The density, volume per atom and band gap of crystals that contain boron

Calculations with VASP at the TPSS level furnish the density, volume per atom and band gap of the 12 crystals that contain boron collected in the following table. The mean atomic mass is not a result of the calculations but follows directly from the chemical formula.

```
crystal,density (g/cm³),mean atomic mass (u),volume per atom (Å³),band gap (eV)
Y3Ni13B2 (P6/mmm),7.757,58,12.5,0.0
LuYB4C4 (P4/m),6.072,36,9.7,0.0
InBSb2 (R3m),5.799,92,26.4,0.0
AlB3Sb4 (P-43m),5.365,68,21.1,0.0
Ga3BAs4 (P-43m),5.227,65,20.6,0.6
GdB3O6 (C2/c),4.772,29,9.9,3.6
YB2C2 (P4/mbm),4.396,27,10.2,0.0
AlBAs2 (R3m),4.196,47,18.6,0.6
BN (zinc blende),3.460,12,6.0,4.4
AlBN2 (R3m),3.293,16,8.3,3.2
B2PN (R3m),3.120,17,8.9,0.3
BP (zinc blende),2.956,21,11.7,1.3
```

There is a general tendency for the mean atomic mass to be higher in those crystals whose volume per atom is larger. The tendency does not hold for BP and LuYB4C4. Although the volume per atom of BP is larger (11.7 Å³ as against 9.7 Å³), its mean atomic mass of 21 u is lower than the 36 u of LuYB4C4. The volume per atom is largest for InBSb2, with 26.4 Å³, and smallest for BN, with 6.0 Å³. A mean volume per atom of 7.7 Å³ is found for the 3 crystals that contain nitrogen, and one of 15.6 Å³ for the remaining crystals.